### Results for crystals of space group I4/mcm: minimum direct gap and density

The table below lists the minimum direct gap and density of 17 crystals of space group I4/mcm, as calculated with PBEsol in Quantum ESPRESSO 7.5.

```
crystal	minimum direct gap (eV)	density (g/cm³)
MnZnO3	0.222	5.94
GaTlSe2	0.256	7.09
CaPdF4	0.998	4.62
TlAgI2	1.234	7.37
BaBe2N2	1.286	4.60
CsPbBr3	1.653	4.91
NaGaSe2	1.664	4.65
GePb3O5	1.763	9.47
RbPb2I5	1.882	6.21
MgHfO3	2.071	6.84
SrBe2N2	2.072	3.82
NaGaS2	2.655	3.32
K3SeO4F	4.200	3.08
KHBr2	4.449	3.09
KHCl2	5.504	2.01
KHF2	7.152	2.44
LiHF2	7.984	2.48
```

A tendency is apparent: where the minimum direct gap is larger, the density is usually lower. The tendency is not followed by GePb3O5 and MnZnO3. Here GePb3O5 has the larger minimum direct gap, 1.763 eV compared with 0.222 eV, while its density of 9.47 g/cm³ is higher than the value of 5.94 g/cm³ for MnZnO3.